The table lists gap between filled and empty levels and maximum atomic spin moment for 10 lead-doped crystals, calculated with HSE06 in VASP. Structures were relaxed beforehand with r2SCAN.

```
crystal,crystal structure,defect,gap between filled and empty levels (eV),max. spin moment of an atom (μB)
Sc2Si2O7,C2/m,"Pb-doped, cell of 33 atoms",1.22,0.31
Y2O3,Ia-3,"Pb-doped, cell of 40 atoms",1.01,0.28
Sc2GaInO6,R3,"Pb-doped, cell of 40 atoms",1.08,0.28
ScBiO3,R3c,"Pb-doped, cell of 30 atoms",1.09,0.26
LiTaO3,R3c,"Pb-doped, cell of 40 atoms",0.24,0.19
BN,zinc blende,"Pb-doped, cell of 54 atoms",0.64,0.17
AlBN2,P-4m2,"Pb-doped, cell of 32 atoms",1.20,0.16
Ga2Ag2TeS3,C2,"Pb-doped, cell of 32 atoms",0.43,0.15
Sc4C3,I-43d,"Pb-doped, cell of 28 atoms",0.46,0.12
Al4Ga3AsP6,R3m,"Pb-doped, cell of 42 atoms",0.06,0.12
```

As a rule, though not without exceptions, a crystal with a larger maximum atomic spin moment also has a larger gap between filled and empty levels. Pb-doped Y2O3 and Pb-doped AlBN2 run against this: Pb-doped Y2O3 has the larger maximum atomic spin moment (0.28 μB against 0.16 μB), yet its gap between filled and empty levels is smaller, 1.01 eV against 1.20 eV.